Survey of substitution energy, change in volume per atom and density of states near the Fermi level in point defects in crystals that contain hafnium

For this screening we calculated the substitution energy, change in volume per atom and density of states near the Fermi level of 9 point defects in crystals that contain hafnium using r2SCAN as implemented in VASP 6.6.1, and the results are collected in the table.

```
crystal,crystal structure,defect,substitution energy (eV),change in volume (%),DOS within 0.4 eV of the Fermi level (states/eV per atom)
HfZn2,cubic Laves,"W-doped, cell of 24 atoms",0.86,-2.012,0.80
HfBe2,P6/mmm,"Ga-doped, cell of 36 atoms",-0.87,1.143,0.49
ZrHf2C2,R-3m,"Nb-doped, cell of 35 atoms",0.44,-1.022,0.46
Hf8N5,P-4m2,"C-doped, cell of 26 atoms",1.59,0.742,0.41
Hf2SnC,P6_3/mmc,"Sb-doped, cell of 32 atoms",0.14,-0.011,0.34
HfTi2N3,P-3m1,"Na-doped, cell of 24 atoms",1.77,-0.646,0.32
SrHfSb2,R-3m,"Ge-doped, cell of 28 atoms",0.88,-1.071,0.20
MgHfB4,Pmmm,"Cd-doped, cell of 24 atoms",2.54,1.644,0.19
Hf4BC3,Pm-3m,"F-doped, cell of 32 atoms",-4.43,-0.041,0.16
```

The largest change in volume per atom belongs to Cd-doped MgHfB4 and the smallest change in volume per atom to W-doped HfZn2, with 1.644 % and -2.012 % respectively. Across this set, knowing the change in volume per atom of a crystal says little about its density of states near the Fermi level.

Each defect is neutral, and any atom added or removed is exchanged with its pure element.